**Summary: minimum direct gaps of crystals that contain zinc**

The table lists the minimum direct gaps of 15 crystals that contain zinc, which I calculated with PBE in Quantum ESPRESSO 7.5. Before these calculations, the structures were relaxed with PBEsol. I list the mean atomic mass for reference. It comes from the formula, not from the calculations. Whether every crystal here can be made is not something these calculations show. Some of them exist only on paper.

```
crystal            mean atomic mass (u)  minimum direct gap (eV)
Zn3Cd3Te5Se (Cm)                 104.20                     0.39
ZnCd2Se3 (P3m1)                   87.85                     0.64
ZnCd5Se6 (R3)                     91.77                     0.69
ZnCdSe2 (P3m1)                    83.93                     0.74
MgZn4CdO6 (C2)                    41.19                     0.87
Zn4PbSe5 (R3m)                    86.36                     1.19
ZnCd5S6 (R3)                      68.32                     1.29
CdZnS2 (Pm)                       60.48                     1.40
Zn2SeS (P6_3mc)                   60.45                     1.56
Zn2SeS (P-4m2)                    60.45                     1.67
MgZnH3F (Amm2)                    18.62                     2.18
ZnS (R3m)                         48.72                     2.24
Mg4ZnCdO6 (P-3m1)                 30.92                     2.28
ZrZn2SiO6 (R3)                    34.61                     3.60
Mg5ZnO6 (Cmmm)                    23.57                     3.94
```

Crystals with a higher mean atomic mass mostly have a smaller minimum direct gap. An exception to this tendency: CdZnS2 has a mean atomic mass of 60.48 u, above the 41.19 u of MgZn4CdO6, but its minimum direct gap (1.40 eV) is larger than that of MgZn4CdO6 (0.87 eV). I find a further exception in MgZnH3F and ZrZn2SiO6. For MgZnH3F I get a mean atomic mass of 18.62 u and a minimum direct gap of 2.18 eV, whereas ZrZn2SiO6, with the higher mean atomic mass of 34.61 u, has a minimum direct gap of 3.60 eV, which is larger. The minimum direct gap ranges from 0.39 eV for Zn3Cd3Te5Se to 3.94 eV for Mg5ZnO6.